Change in volume per atom and distance to the site's neighbours of point defects in crystals that contain nitrogen

We ran PET-OMAD-S calculations in UPET 0.3.1 for 19 point defects in crystals that contain nitrogen, and the table gives their change in volume per atom and distance to the site's neighbours.

```
crystal,crystal structure,defect,change in volume (%),mean distance to neighbours (Å)
Hf2TiN3,Immm,25% Ta,-1.4,2.199
Zr2HfCN2,P3m1,"Ti-doped, cell of 24 atoms",-1.4,2.238
Zr2CN,R-3m,"Mo-doped, cell of 28 atoms",-1.4,2.288
Hf2TiC2N,I4mm,"Mo-doped, cell of 30 atoms",-1.2,2.246
Zr3HfTiN5,R3m,"Mo-doped, cell of 40 atoms",-0.7,2.237
Ti2AlN,P6_3/mmc,12.5% Ga,-0.2,2.881
Hf6NbN7,R-3m,14.3% O,0.2,2.317
VMoN2,P-3m1,"C-doped, cell of 36 atoms",0.3,2.102
GaIn3N4,P-43m,"Zn-doped, cell of 32 atoms",0.4,2.048
Sc2AlN3,Immm,"Sn-doped, cell of 30 atoms",0.6,2.200
Hf2Ti2C3N,R3m,16.7% B,1.6,2.316
GaAlN2,P3m1,"In-doped, cell of 36 atoms",1.8,2.104
YScInN3,P3m1,"Ba-doped, cell of 36 atoms",2.6,2.571
Al3Ga2InN6,Cm,"Pb-doped, cell of 24 atoms",4.2,2.153
Al2GaN3,P3m1,25% Sc,5.5,2.034
ScTiN2,P3m1,16.7% S,8.6,2.523
Ti2CN,R-3m,25% Se,10.1,2.358
HfSi2N4,Imma,25% Sb,12.3,2.107
TaW7N8,Pm,"Bi-doped, cell of 32 atoms",13.6,2.867
```

Knowing the change in volume per atom of a crystal in this table tells little about its distance to the site's neighbours.